**Computed elastic constant C44, elastic constant C13, bulk modulus and volume per atom of crystals of space group P6_3mc that contain sulfur**

Recorded below are the elastic constant C44, elastic constant C13, bulk modulus and volume per atom of 7 crystals of space group P6_3mc that contain sulfur. Every value was calculated with PET-OMat-S using UPET.

| crystal | C44 (GPa) | C13 (GPa) | bulk modulus (GPa) | volume per atom (Å³) |
|---|---|---|---|---|
| CdS | 15.8 | 36.45 | 53.5 | 26.2 |
| MgHgS2 | 16.0 | 34.98 | 52.5 | 25.0 |
| Na6ZnSe3S | 12.1 | 16.78 | 26.5 | 24.4 |
| La4CdS6O | 24.6 | 40.51 | 67.2 | 22.8 |
| Zn2CdS3 | 22.7 | 37.54 | 60.9 | 22.1 |
| ZnS | 30.4 | 38.56 | 70.4 | 20.2 |
| ZnBeS2 | 39.1 | 38.71 | 77.9 | 17.3 |

Sorting the table by elastic constant C44 shows the volume per atom decreasing for the most part. An exception is CdS: its elastic constant C44 is higher than that of Na6ZnSe3S (15.8 GPa against 12.1 GPa), yet its volume per atom is larger (26.2 Å³ against 24.4 Å³).